The following table contains calculated change in volume per atom, density of states near the Fermi level and distance to the site's neighbours for 9 point defects in crystals that contain zinc. All calculations used PBE and were run in VASP 6.6.1.

```
crystal,crystal structure,defect,change in volume (%),DOS within 0.4 eV of the Fermi level (states/eV per atom),mean distance to neighbours (Å)
ZrZn4As2P2,P4/mmm,25% Ge,-0.71,0.218,2.62
ZnGeAsP,R3m,14.3% Al,0.58,0.237,2.43
ZnAu,CsCl type,"Ag-doped, cell of 32 atoms",0.85,0.247,2.86
Zn5Cd,P-6m2,"In-doped, cell of 24 atoms",3.65,0.321,2.93
ZnAl2,P-3m1,"5.56% Ga, −3% biaxial strain in the (0001) plane",0.45,0.325,2.82
ZnAl4Pd,I222,"In-doped, −1.2% biaxial strain in the (100) plane, cell of 24 atoms",1.67,0.341,2.75
VZn3,Cu3Au type,"In-doped, cell of 32 atoms",1.74,0.519,2.78
LaZn2,cubic Laves,25% Al,0.75,0.638,2.83
BaZn2,Imma,"La-doped, cell of 24 atoms",-8.82,0.740,3.72
```

We find no consistent trend linking the distance to the site's neighbours to the change in volume per atom among the entries listed.